# Status of the minimum direct gap and electron affinity calculations for films that contain selenium

Below are the minimum direct gap and electron affinity for 16 films that contain selenium. I obtained every value from PBE calculations run in CP2K. All structures were relaxed beforehand with PBEsol, and I kept them fixed for the calculations reported here.

```
crystal               crystal structure    film  minimum direct gap (eV)  electron affinity (eV)
CsBSe3(001)                      P2_1/c  11.8 Å                      1.5                     3.0
Pb5TeSe2S2(11-20)                  R-3m   4.3 Å                      1.5                     3.2
Mg5Se2S3(010)                        Cm   4.1 Å                      3.4                     3.3
Pb5Te4Se(110)                    I4/mmm  12.8 Å                      0.8                     3.4
Sn2TeSe(11-20)                     R-3m   4.3 Å                      1.1                     3.7
Hg5Te2Se2S(11-20)                   R3m   4.4 Å                      1.4                     3.7
Cd2TeSe(11-20)                     P3m1   8.9 Å                      1.6                     3.7
Zn5Te4Se(100)                       I-4   9.5 Å                      1.4                     3.8
Cd5Te2SeS2(11-20)                   R3m   8.7 Å                      1.4                     3.9
Pb3TeSeS(11-20)                    P3m1   6.5 Å                      0.8                     3.9
SnPbTeSe(11-20)                     R3m   6.6 Å                      0.6                     4.0
Sn2Sb2Te4Se(010)                     Cm  12.2 Å                      0.4                     4.1
SnPbSeS(11-20)                     P3m1   6.2 Å                      0.9                     4.1
Ge4TeSeS2(010)                       Cm   9.9 Å                      0.8                     4.2
PdPtSe4(001)                     P2_1/c   8.9 Å                      0.5                     4.4
Cd3Hg3TeSe2S3(10-10)               P31m  19.3 Å                      0.5                     4.9
```

As far as I can see, the electron affinity tends to run against the minimum direct gap: where the minimum direct gap is larger, the electron affinity is usually smaller. I note an exception in Cd5Te2SeS2(11-20) compared with Pb5Te4Se(110): its minimum direct gap is larger (1.4 eV versus 0.8 eV), while its electron affinity is larger (3.9 eV versus 3.4 eV). Mg5Se2S3(010) comes out with the largest minimum direct gap in the table, 3.4 eV, while the smallest minimum direct gap, 0.4 eV, belongs to Sn2Sb2Te4Se(010).